**Mean nearest-neighbour distance, electron affinity and band gap in films with (100) faces**

Here we compare mean nearest-neighbour distance, electron affinity and band gap for 13 films with (100) faces. The values come from calculations with PBEsol, run in VASP.

```
crystal             crystal structure                     film  mean nearest-neighbour distance (Å)  electron affinity (eV)  band gap (eV)
HfTiO4(100)                   P-42_1m                    4.7 Å                               1.8549                   4.152          3.657
BaSrZr2O6(100)                  I-42m                    8.7 Å                               2.1312                   2.235          3.572
ZrO2(100)                           –    7 Å, O at the surface                               2.0123                   2.473          3.414
MgZn3S4(100)                   Pmn2_1                    7.7 Å                               2.2825                   3.387          2.823
Sr2MgWO6(100)                    I4/m                    5.6 Å                               1.9511                   2.219          2.727
BaSrTiSnO6(100)                   I-4                   11.3 Å                               2.0596                   3.612          2.501
Zn3Se2S(100)                   Cmc2_1                   11.7 Å                               2.3448                   3.787          2.099
NaInTeSe(100)                    C2/m                    8.0 Å                               2.7588                   3.977          1.810
MgCd2Se3(100)                   I-4m2                    8.6 Å                               2.5645                   4.188          1.718
Al2Ga2AsP2Cl3(100)                  –  10 Å, As at the surface                               2.3588                   4.054          1.307
Al2GaP3(100)                     Imm2                    5.8 Å                               2.3392                   5.206          0.374
KCuS2(100)                       Cmcm                    8.1 Å                               2.3990                   4.406          0.316
In5SbAs4(100)                   I-4m2                    6.6 Å                               2.6580                   4.549          0.159
```

Band gap and mean nearest-neighbour distance tend to move in opposite directions. Where the band gap is larger, the mean nearest-neighbour distance is mostly smaller. BaSrZr2O6(100) goes against this. Its band gap is larger than that of Sr2MgWO6(100), 3.572 eV against 2.727 eV. Yet its mean nearest-neighbour distance is larger: 2.1312 Å against 1.9511 Å. Of all the crystals here, HfTiO4(100) has the largest band gap. Its value is 3.657 eV. The smallest band gap is that of In5SbAs4(100), 0.159 eV. Of the crystals listed, 5 contain oxygen. On average their band gap is 3.174 eV, against 1.326 eV for the rest.